This table covers 7 point defects in crystals that contain phosphorus. For each, it gives the maximum gap near the Fermi level, change in volume per atom and distance to the site's neighbours, calculated with PBEsol in VASP 6.6.1.

| crystal | crystal structure | defect | max. gap near the Fermi level (eV) | change in volume (%) | mean distance to neighbours (Å) |
|---|---|---|---|---|---|
| Al2GaAsP2 | P3m1 | Zn-doped, cell of 24 atoms | 1.082 | -0.5 | 2.40 |
| Ga3InP4 | R3m | 6.25% S | 0.545 | 0.5 | 2.46 |
| Ga5InAs3P3 | Cm | 11.1% S | 0.546 | 0.7 | 2.48 |
| CdP2 | I4_122 | Al-doped, cell of 24 atoms | 0.454 | -1.4 | 2.47 |
| AlGaAsP | Fmm2 | 12.5% Ni | 0.610 | -1.5 | 2.25 |
| Al3Ga2As3P2 | Cm | 11.1% Si | 1.321 | -0.8 | 2.36 |
| Al2AsP | Cm | 25% Te, −3.6% biaxial strain in the (11-20) plane | 0.283 | 2.5 | 2.64 |

For distance to the site's neighbours, Al2AsP with 25% Te stands at the top with 2.64 Å. AlGaAsP with 12.5% Ni stands at the bottom with 2.25 Å. Distance to the site's neighbours and maximum gap near the Fermi level mostly run in opposite directions. A larger distance to the site's neighbours usually comes with a smaller maximum gap near the Fermi level. Zn-doped Al2GaAsP2 and AlGaAsP with 12.5% Ni go against this trend. The distance to the site's neighbours of Zn-doped Al2GaAsP2 is larger (2.40 Å against 2.25 Å). Yet its maximum gap near the Fermi level is larger: 1.082 eV against 0.610 eV.